**Band gaps for a set of crystals of space group Cmc2_1**

Here we look at 8 crystals of space group Cmc2_1. Their band gaps were calculated in VASP 6.6.1 with LAK, and the table below shows the results. All calculations start from structures that were relaxed with PBEsol in a previous step. The column with the mean atomic mass is derived from the formula and does not come from the calculations.

| crystal | band gap (eV) | mean atomic mass (u) |
|---|---|---|
| BaCuF4 | 0.000 | 46.1 |
| NiPt3Si4 | 0.000 | 94.5 |
| Ag2GeS3 | 1.161 | 64.1 |
| ZnCd2Te3 | 1.621 | 112.2 |
| MnS | 2.454 | 43.5 |
| YAl2N3 | 3.004 | 30.8 |
| TaAlO4 | 3.877 | 45.3 |
| Si2N2O | 5.598 | 20.0 |

If you plot the mean atomic mass against the band gap, most points follow a falling trend, so a larger band gap usually means a lower mean atomic mass. Not every pair follows the trend. Compare ZnCd2Te3 and BaCuF4: the band gap is 1.621 eV for ZnCd2Te3 and 0.000 eV for BaCuF4, while the mean atomic mass is 112.2 u and 46.1 u, so here the mean atomic mass is higher for the crystal whose band gap is larger.